Calculated maximum atomic spin moments for crystals that contain oxygen

The table lists the maximum atomic spin moments of 18 crystals that contain oxygen, calculated with LDA+U in VASP. The structures come from a prior relaxation with r2SCAN. We obtain the mean atomic mass from the formula, not from the calculations.

```
crystal                    mean atomic mass (u)  max. spin moment of an atom (μB)
TiVPb2O6 (P4/mmm)                            61                             1.111
La2NiO4 (I4/mmm)                             57                             1.772
Sr2WMoO6 (Fm-3m)                             55                             2.236
Sr2CoWO6 (Fm-3m)                             51                             2.743
Sr2NiWO6 (Fm-3m)                             51                             1.780
Sr2FeWO6 (Fm-3m)                             51                             3.992
NiWO4 (P2/c)                                 51                             1.775
HfVO4 (P-42_1m)                              49                             1.002
Sr2MnMoO6 (Fm-3m)                            42                             4.493
V2WMoO10 (P-4)                               39                             0.986
Nb3VO8 (Cmmm)                                38                             2.168
Fe2Se3O9 (P6_3/m)                            35                             4.244
NbCrO4 (I-4m2)                               35                             2.956
CaMnO3 (cubic perovskite)                    29                             2.875
Li3Fe3PdO8 (R-3m)                            28                             4.223
Na3TiCo2O6 (C2/m)                            28                             2.870
Ca2TiVO6 (P4/mmm)                            27                             1.019
Al2CuO4 (Imma)                               26                             0.673
```

Knowing the mean atomic mass tells us little about the maximum atomic spin moment here. Of all entries, Sr2MnMoO6 reaches the largest maximum atomic spin moment (4.493 μB), while Al2CuO4 stays at the smallest (0.673 μB).